## Table of band gaps for crystals that contain zinc

This table holds calculated band gaps for 8 crystals that contain zinc, obtained with GLLB-SC in GPAW 26.7.0. Structural relaxation had been done separately, with PBEsol. The mean atomic mass was derived from the formula rather than computed.

```json
[
  {"crystal": "ZnCd7Te8", "structure": "P3m1", "mean atomic mass (u)": 117.07, "band gap (eV)": 1.4},
  {"crystal": "Zn5CdTe5Se", "structure": "P3m1", "mean atomic mass (u)": 96.36, "band gap (eV)": 1.0},
  {"crystal": "Zn4CdSeS4", "structure": "R3m", "mean atomic mass (u)": 58.11, "band gap (eV)": 2.7},
  {"crystal": "Mg2Zn2SeS3", "structure": "P3m1", "mean atomic mass (u)": 44.32, "band gap (eV)": 3.3},
  {"crystal": "CaZn2O3", "structure": "P3m1", "mean atomic mass (u)": 36.47, "band gap (eV)": 3.1},
  {"crystal": "ScZnAlC2", "structure": "P-4m2", "mean atomic mass (u)": 32.27, "band gap (eV)": 1.8},
  {"crystal": "MgZnO2", "structure": "Pmmn", "mean atomic mass (u)": 30.42, "band gap (eV)": 4.5},
  {"crystal": "NaZnF3", "structure": "Pnma", "mean atomic mass (u)": 29.07, "band gap (eV)": 7.3}
]
```

At the top of the range in band gap stood NaZnF3 with 7.3 eV, and at the bottom Zn5CdTe5Se with 1.0 eV. As a tendency, crystals with a higher mean atomic mass showed a smaller band gap. A counterexample was Mg2Zn2SeS3 compared with ScZnAlC2. Its mean atomic mass of 44.32 u exceeded the 32.27 u of ScZnAlC2, but its band gap of 3.3 eV was larger than the 1.8 eV of ScZnAlC2. For the crystals that contain cadmium, 3 in all, the mean band gap came to 1.7 eV. The others averaged 4.0 eV.